### Net spin moment per atom, degree of spin polarisation near the Fermi level, formation energy and mean nearest-neighbour distance of crystals that contain vanadium

The table lists the net spin moment per atom, degree of spin polarisation near the Fermi level, formation energy and mean nearest-neighbour distance of 10 crystals that contain vanadium, calculated with PBEsol in GPAW 26.7.0.

```
crystal    structure  net moment per atom (μB)  degree of spin polarisation (%)  formation energy (eV/atom)  mean nearest-neighbour distance (Å)
V2SbTe         P-6m2                     0.828                               40                     -0.0974                                 2.72
TiVCu3Pb3       P4mm                     0.303                               38                      0.2828                                 2.71
VAl2          I4/mmm                     0.211                               24                     -0.0673                                 2.63
NbVCo3Cu3      P-4m2                     0.174                               31                      0.0622                                 2.52
V2FeRu        P4/mmm                     0.307                               44                     -0.1985                                 2.51
VFeAs2         P-3m1                     0.300                               32                     -0.3288                                 2.41
V2SeO2        I4/mmm                     0.732                               50                     -1.5195                                 2.17
NbVO4          I-4m2                     0.305                               90                     -2.5142                                 1.97
HfVO4           Cmmm                     0.167                              100                     -2.8377                                 1.96
VAl2BiO6          R3                     0.200                              100                     -2.2871                                 1.94
```

Among the entries, the largest mean nearest-neighbour distance belongs to V2SbTe, at 2.72 Å, and the smallest to VAl2BiO6, at 1.94 Å. Crystals with a larger mean nearest-neighbour distance tend to have a higher formation energy. V2SbTe and NbVCo3Cu3 run counter to this trend. The mean nearest-neighbour distance is 2.72 Å for V2SbTe and 2.52 Å for NbVCo3Cu3, whereas the formation energy is -0.0974 eV/atom and 0.0622 eV/atom, so that the formation energy of V2SbTe is lower despite its larger mean nearest-neighbour distance.